## Table of films that contain zinc with their density of states near the Fermi level and work function

For 8 films that contain zinc, the table gives the density of states near the Fermi level and work function that PBEsol calculations in SIESTA yield. The crystal structures come from an earlier relaxation with PBE.

| crystal | crystal structure | film | DOS within 0.2 eV of the Fermi level (states/eV per atom) | work function (eV) |
|---|---|---|---|---|
| Mn2ZnAl(110) | P4/mmm | 3.9 Å | 0.92 | 4.12 |
| ZnSiSb2(11-20) | R3m | 6.4 Å | 0.56 | 4.81 |
| LiZn(111) | – | 14 Å, Li at the surface | 0.33 | 2.48 |
| ZnCuS4(001) | P2_1/c | 11.9 Å | 0.38 | 5.14 |
| LaZnNiSi(100) | Cmmm | 10.4 Å | 0.62 | 3.28 |
| ZnRuB4(110) | Pmm2 | 9.8 Å | 0.25 | 4.22 |
| ZnNiSn8(100) | C222 | 9.7 Å | 0.49 | 4.17 |
| ZnCuSn(110) | Fmmm | 6.8 Å | 0.25 | 3.85 |

The smallest work function belongs to LiZn(111) (2.48 eV), the largest work function to ZnCuS4(001) (5.14 eV). In this table, the density of states near the Fermi level and the work function show no clear relation.